## Point defects in crystals that contain yttrium compared by defect formation energy, outward shift of the neighbours and gap between filled and empty levels

For 10 point defects in crystals that contain yttrium, the defect formation energy, outward shift of the neighbours and gap between filled and empty levels shown below come from calculations with PBEsol, run in VASP.

```
crystal	crystal structure	defect	defect formation energy (eV)	mean outward shift of neighbours (Å)	gap between filled and empty levels (eV)
YScInN3	Imm2	Sc-on-Y antisite, cell of 30 atoms	-0.3	-0.07	1.114
YSc2InN4	I-4m2	Y-on-Sc antisite (site 2 of 2), +2.25% biaxial strain in the (001) plane, cell of 32 atoms	0.3	0.06	0.553
YSc3O6	R3	Y-on-Sc antisite (site 3 of 3), cell of 40 atoms	0.4	0.08	4.242
LaYNb2O8	C2	Y-on-Nb antisite (site 1 of 2), cell of 24 atoms	3.6	0.27	0.000
Y2Sc3InN6	C2/m	In-on-Y antisite, cell of 24 atoms	4.0	0.00	0.896
YClO	P4/nmm	Cl vacancy, cell of 23 atoms	4.1	-0.03	0.367
YNiSb	half-Heusler	Sb vacancy, cell of 23 atoms	4.5	0.15	0.000
Y2TaNbO8	C2	O vacancy (site 3 of 4), cell of 23 atoms	6.4	-0.14	0.787
LaYO3	P3m1	La vacancy, cell of 29 atoms	12.6	0.30	0.000
Y2O3	Ia-3	Y vacancy (site 1 of 2), cell of 39 atoms	14.2	0.24	0.000
```

Looking at outward shift of the neighbours alone, the La vacancy in LaYO3 leads with 0.30 Å, and the O vacancy in Y2TaNbO8 trails with -0.14 Å. As a rule, the outward shift of the neighbours falls as the gap between filled and empty levels rises in this table. Not every pair fits. With a gap between filled and empty levels of 4.242 eV, the Y-on-Sc antisite in YSc3O6 is ahead of the Cl vacancy in YClO at 0.367 eV, but its outward shift of the neighbours of 0.08 Å is larger than the -0.03 Å of the Cl vacancy in YClO. Only neutral defects are considered, and the energies count atoms as exchanged with the pure elements.